# Calculated lattice parameter b and lattice parameter c for crystals of space group Cmm2 that contain nickel

We ran MACE-MPA-0 calculations in MACE for 8 crystals of space group Cmm2 that contain nickel. The table shows the resulting lattice parameter b and lattice parameter c.

| crystal | b (Å) | c (Å) |
|---|---|---|
| Fe3Co2Ni2W | 7.2322 | 5.09 |
| FeCo2Ni2W3 | 7.4105 | 5.23 |
| Ni3Pt5 | 7.6315 | 5.45 |
| ZrCo5NiSi6 | 8.4414 | 7.57 |
| ZrCo3Ni3Si6 | 8.4603 | 7.60 |
| ZrCoNi5Si6 | 8.5074 | 7.63 |
| HfCo5NiGe6 | 8.8041 | 7.72 |
| SrCaZn5Ni5 | 9.0404 | 7.97 |

The lattice parameter b spans from 7.2322 Å for Fe3Co2Ni2W to 9.0404 Å for SrCaZn5Ni5. Here lattice parameter c and lattice parameter b follow the same order. Every crystal keeps its place in both lists.